This table contains 8 crystals of four elements. Their densities of states near the Fermi level were not taken from experiment but calculated with PBE in FLEUR MaX-R8.1. These calculations were performed on structures that had already been relaxed at the r2SCAN level. No calculation is required for the mean atomic mass, which is fixed by the formula.

```
crystal      structure  DOS within 0.2 eV of the Fermi level (states/eV per atom)  mean atomic mass (u)
Ti2TaWN2          P4mm                                                      0.841                  81.4
HfRuWC           P-6m2                                                      0.489                 118.9
KScNb2O6        P4/mmm                                                      0.486                  36.6
IrRuSiGe          P4mm                                                      0.465                  98.5
TiTa2WSi4         Pmm2                                                      0.436                  88.2
TiWSi2Ge2           C2                                                      0.355                  72.2
CsHgIBr2        P4/mmm                                                      0.157                 124.0
Mg3SnTe2Se2       Pmmm                                                      0.066                  75.6
```

Of all entries, Ti2TaWN2 has the highest density of states near the Fermi level, at 0.841 states/eV per atom, and Mg3SnTe2Se2 the lowest, at 0.066 states/eV per atom. When the crystals are ordered by mean atomic mass, the values of the density of states near the Fermi level show no clear trend. The 4 crystals that contain tungsten have a mean density of states near the Fermi level of 0.530 states/eV per atom, the remaining ones a mean of 0.293 states/eV per atom.